### Crystals of space group R3: calculated Poisson's ratio, longitudinal speed of sound and Young's modulus

The Poisson's ratio, longitudinal speed of sound and Young's modulus reported here for 12 crystals of space group R3 are calculated values. I obtained them with PET-MAD-S 1.6, as implemented in UPET, and list them in the table.

```json
[
  {"crystal": "SiGe", "Poisson's ratio": 0.195, "longitudinal speed of sound (km/s)": 5.7, "Young's modulus (GPa)": 128.4},
  {"crystal": "SrAl3Ge3Pb2H3", "Poisson's ratio": 0.233, "longitudinal speed of sound (km/s)": 3.6, "Young's modulus (GPa)": 62.8},
  {"crystal": "Ag3SBr", "Poisson's ratio": 0.393, "longitudinal speed of sound (km/s)": 2.8, "Young's modulus (GPa)": 24.7},
  {"crystal": "Pd4Sb4Te3Se", "Poisson's ratio": 0.325, "longitudinal speed of sound (km/s)": 3.7, "Young's modulus (GPa)": 77.7},
  {"crystal": "ScAl2GaS6", "Poisson's ratio": 0.317, "longitudinal speed of sound (km/s)": 6.7, "Young's modulus (GPa)": 103.2},
  {"crystal": "Hf3Si3N8", "Poisson's ratio": 0.276, "longitudinal speed of sound (km/s)": 5.9, "Young's modulus (GPa)": 206.2},
  {"crystal": "ScAlGa2S6", "Poisson's ratio": 0.331, "longitudinal speed of sound (km/s)": 6.2, "Young's modulus (GPa)": 93.9},
  {"crystal": "Li2TaNbO6", "Poisson's ratio": 0.236, "longitudinal speed of sound (km/s)": 6.0, "Young's modulus (GPa)": 185.3},
  {"crystal": "LuAlGa2S6", "Poisson's ratio": 0.341, "longitudinal speed of sound (km/s)": 5.3, "Young's modulus (GPa)": 83.3},
  {"crystal": "HfCd2GeO6", "Poisson's ratio": 0.347, "longitudinal speed of sound (km/s)": 5.5, "Young's modulus (GPa)": 148.3},
  {"crystal": "Pd4Bi4TeSe3", "Poisson's ratio": 0.342, "longitudinal speed of sound (km/s)": 3.5, "Young's modulus (GPa)": 73.1},
  {"crystal": "AlGa2InS6", "Poisson's ratio": 0.349, "longitudinal speed of sound (km/s)": 5.7, "Young's modulus (GPa)": 84.4}
]
```

Of the crystals in the table, Hf3Si3N8 has the highest Young's modulus, 206.2 GPa, and Ag3SBr has the lowest, 24.7 GPa. I observe a general tendency for the Young's modulus to be higher in crystals whose longitudinal speed of sound is higher, with some exceptions. The trend breaks down for ScAl2GaS6 relative to Hf3Si3N8. Its longitudinal speed of sound is higher, at 6.7 km/s against 5.9 km/s, but its Young's modulus is lower, at 103.2 GPa against 206.2 GPa.